This table collects the calculated elastic constant C33, elastic constant C12 and density of 11 crystals of space group I4/mmm that contain oxygen. UPET 0.3.1 serves for all calculations, which use PET-MAD-S 1.6.

| crystal | C33 (GPa) | C12 (GPa) | density (g/cm³) |
|---|---|---|---|
| Bi2SeO2 | 118.47 | 71 | 9.458 |
| Bi2TeO2 | 95.17 | 61 | 9.439 |
| Bi2SO2 | 145.19 | 74 | 9.050 |
| Ba3PtO4 | 120.65 | 121 | 7.678 |
| Ba2HfO4 | 198.28 | 54 | 7.353 |
| Ba3PdO4 | 121.52 | 112 | 6.688 |
| Ba3NiO4 | 114.51 | 103 | 6.420 |
| Ba2ZrO4 | 197.16 | 51 | 6.031 |
| Ba2TiO4 | 179.05 | 74 | 6.010 |
| Zr2N2O | 264.43 | 122 | 4.227 |
| Ti2N2O | 275.17 | 166 | 3.280 |

The density ranges from 3.280 g/cm³ for Ti2N2O to 9.458 g/cm³ for Bi2SeO2. The density and the elastic constant C33 run in opposite directions: where the density is higher, the elastic constant C33 is usually lower. One exception is Bi2SO2: its density is higher than that of Ba3NiO4 (9.050 g/cm³ against 6.420 g/cm³), yet its elastic constant C33 is higher (145.19 GPa against 114.51 GPa). We find a further counterexample in Ba2HfO4 and Ba2TiO4. With 7.353 g/cm³, Ba2HfO4 has the higher density, while Ba2TiO4 reaches 6.010 g/cm³. The elastic constant C33 of Ba2HfO4, however, is higher, at 198.28 GPa compared with 179.05 GPa for Ba2TiO4. For the 3 entries that contain bismuth, the average density comes to 9.316 g/cm³, while the remaining entries average 5.961 g/cm³. The series Bi2SO2 9.050 g/cm³, Bi2SeO2 9.458 g/cm³, Bi2TeO2 9.439 g/cm³ differs in one element only, taken down a group, yet its density goes up and down.